Below you'll find the mean nearest-neighbour distance and surface energy of 11 films with (11-20) faces. Everything was calculated in UPET 0.3.1 at the PET-OMat-S level.

| crystal | crystal structure | film | mean nearest-neighbour distance (Å) | surface energy (J/m²) |
|---|---|---|---|---|
| SrAlCdSi2(11-20) | P3m1 | 8.6 Å | 2.673 | 0.632 |
| AlGaInP3(11-20) | P3m1 | 6.0 Å | 2.390 | 0.723 |
| ZrWC2(11-20) | P-6m2 | 6.2 Å | 2.092 | 2.970 |
| NbN(11-20) | WC type | 4.4 Å | 2.113 | 2.651 |
| CoPtSi4(11-20) | R-3m | 7.8 Å | 2.315 | 1.292 |
| ZnSiP2(11-20) | P3m1 | 3.8 Å | 2.202 | 0.428 |
| NiPtSi(11-20) | P3m1 | 3.9 Å | 2.300 | 1.605 |
| Al5SbAs3P(11-20) | R3m | 8.1 Å | 2.449 | 0.624 |
| CaZn2Sb2(11-20) | P-3m1 | 8.8 Å | 2.785 | 0.409 |
| Cd5Te4S(11-20) | R3m | 9.0 Å | 2.730 | 0.166 |
| AlBPN(11-20) | P3m1 | 11.1 Å | 1.733 | 1.222 |

CaZn2Sb2(11-20) has the largest mean nearest-neighbour distance here, 2.785 Å. At the other end is AlBPN(11-20), with 1.733 Å. Mean nearest-neighbour distance and surface energy mostly pull in opposite directions in this table. It doesn't hold for AlGaInP3(11-20) compared with ZnSiP2(11-20). Its mean nearest-neighbour distance is larger (2.390 Å against 2.202 Å), yet its surface energy, at 0.723 J/m², is higher than that of ZnSiP2(11-20), at 0.428 J/m². There's a further exception with AlBPN(11-20) and NbN(11-20). The mean nearest-neighbour distance of NbN(11-20) (2.113 Å) is larger than that of AlBPN(11-20) (1.733 Å), and yet the surface energy of NbN(11-20), 2.651 J/m², is higher than that of AlBPN(11-20), 1.222 J/m².